### Calculated ionisation energy and band gap of films that contain fluorine

Calculations with HSE06@PBE in GPAW 26.7.0 were carried out for 7 films that contain fluorine. The table gives the resulting ionisation energy and band gap. The structures used here are those obtained from a relaxation with PBE.

| crystal | crystal structure | film | ionisation energy (eV) | band gap (eV) |
|---|---|---|---|---|
| BaF2(111) | fluorite | 10.8 Å | 9.0 | 8.04 |
| Rb2SnF6(10-10) | P-3m1 | 16.1 Å | 9.3 | 7.56 |
| SrPbF4(11-20) | R-3m | 4.2 Å | 7.9 | 6.56 |
| BaClF(100) | P4/nmm | 8.9 Å | 7.4 | 6.38 |
| LaOF(110) | half-Heusler | 8.2 Å | 6.1 | 5.28 |
| Cd2SnF6(100) | I4/mmm | 4.0 Å | 6.9 | 3.01 |
| Al4N3F3(100) | C2 | 4.1 Å | 5.3 | 1.60 |

The band gap ranges from 1.60 eV for Al4N3F3(100) to 8.04 eV for BaF2(111). There is a general tendency for the band gap to be larger in crystals whose ionisation energy is higher. Comparing Rb2SnF6(10-10) with BaF2(111) gives a counterexample. The ionisation energy is higher for Rb2SnF6(10-10) (9.3 eV against 9.0 eV), while the band gap is smaller (7.56 eV against 8.04 eV).